Table of minimum direct gap and formation energy, calculated with rev-vdW-DF2 in Quantum ESPRESSO 7.5, covering 7 crystals of space group Cmcm.

```
crystal,minimum direct gap (eV),formation energy (eV/atom)
GeTe,0.633,0.0106
Ge2SbSe2I3,0.913,-0.3838
InB2N3,0.681,-0.4118
AlInBN3,1.197,-0.4174
Ge2SbS2I3,0.744,-0.4630
AlGaBN3,2.338,-0.6845
GaB2N3,2.662,-0.7601
```

GeTe has the highest formation energy, at 0.0106 eV/atom. GaB2N3 has the lowest, at -0.7601 eV/atom. The minimum direct gap broadly runs against the formation energy: a higher formation energy usually comes with a smaller minimum direct gap. Against the trend, Ge2SbSe2I3 has a minimum direct gap of 0.913 eV, larger than the 0.681 eV of InB2N3, even though its formation energy of -0.3838 eV/atom is higher than the -0.4118 eV/atom of InB2N3. Mean formation energy: -0.2787 eV/atom for the 3 crystals that contain germanium, -0.5685 eV/atom for the rest.